This table summarizes substitution energy and maximum gap near the Fermi level of 8 indium-doped crystals, as computed at the rev-vdW-DF2 level with VASP.

```
crystal     crystal structure                                                              defect  substitution energy (eV)  max. gap near the Fermi level (eV)
CdH2O2                  P-3m1  In-doped, +1% biaxial strain in the (0001) plane, cell of 30 atoms                       0.0                                 1.2
Mg2Al2Se5               P-3m1                                          In-doped, cell of 36 atoms                       1.0                                 0.9
HfSnS4                   P3m1                                          In-doped, cell of 24 atoms                       4.7                                 0.8
WMoS4                   P-6m2                                          In-doped, cell of 24 atoms                       5.6                                 0.5
WTeSe                   P-6m2                                          In-doped, cell of 24 atoms                       3.1                                 0.5
HfTiS4                   P3m1                                          In-doped, cell of 24 atoms                       3.6                                 0.4
WMoSe4                  P-6m2                                          In-doped, cell of 24 atoms                       4.2                                 0.4
ScGe2SbTe5               P3m1                                          In-doped, cell of 36 atoms                      -0.1                                 0.2
```

Among all entries, In-doped WMoS4 has the highest substitution energy at 5.6 eV, while In-doped ScGe2SbTe5 has the lowest at -0.1 eV. No clear relation between maximum gap near the Fermi level and substitution energy is apparent in this table. Among the 3 crystals that contain sulfur, the mean substitution energy is 4.6 eV. For all others it is 1.6 eV. Defect energies are for neutral defects, with atoms exchanged with the pure elements.